Calculated ionisation energy, band gap and electron affinity of films that contain gallium

For 7 films that contain gallium, the table lists ionisation energy, band gap and electron affinity. These are calculated values, obtained with r2SCAN in GPAW 26.7.0. I should mention that the crystal structures were relaxed beforehand with PBE, not with the method used here.

```
crystal         crystal structure    film  ionisation energy (eV)  band gap (eV)  electron affinity (eV)
GaAs(110)             zinc blende  14.2 Å                     5.2            1.1                   4.068
AlGaSbP(11-20)                R3m   8.3 Å                     5.3            1.2                   4.055
AlGa5As6(010)                  Cm  18.3 Å                     5.3            1.2                   4.061
Ga3As2P(010)                 Imm2  18.0 Å                     5.3            1.3                   3.990
AlGa5N6(10-10)               P31m   9.6 Å                     6.2            2.4                   3.785
AlGa2N3(010)                 Imm2   9.5 Å                     6.1            2.4                   3.686
Ga2O3(100)                   C2/m  18.2 Å                     7.4            2.6                   4.816
```

The ionisation energy is highest for Ga2O3(100), at 7.4 eV, and lowest for GaAs(110), at 5.2 eV. If you compare two crystals, the one with the larger band gap usually has the higher ionisation energy as well. The mean ionisation energy is 5.3 eV for the 3 crystals that contain arsenic and 6.2 eV for all the others.